# Table of density and minimum direct gap for crystals that contain mercury

The density and minimum direct gap given here for 9 crystals that contain mercury are calculated values (HSE06, the unnamed code).

```
crystal,density (g/cm³),minimum direct gap (eV)
GaInHgTe4 (I-4),6.225,1.40
MgHgS2 (P3m1),4.934,1.73
GaAgHg2Te4 (I-42m),6.838,0.56
Zn2HgTe3 (P1),7.096,0.77
Zn3Hg2Se5 (Imm2),6.468,1.10
InHgPSe (R3m),6.460,0.59
Cu2HgGeTeSeS2 (Cm),6.038,0.77
ZnHg3Te4 (P-43m),7.277,0.43
HgSe (P3_221),7.877,2.13
```

The data give no indication of a systematic dependence of the minimum direct gap on the density. The largest minimum direct gap in the table is found for HgSe, with 2.13 eV. The smallest minimum direct gap is that of ZnHg3Te4, with 0.43 eV. Whether each of these crystals can be made is not determined by these calculations, and some are known only on paper.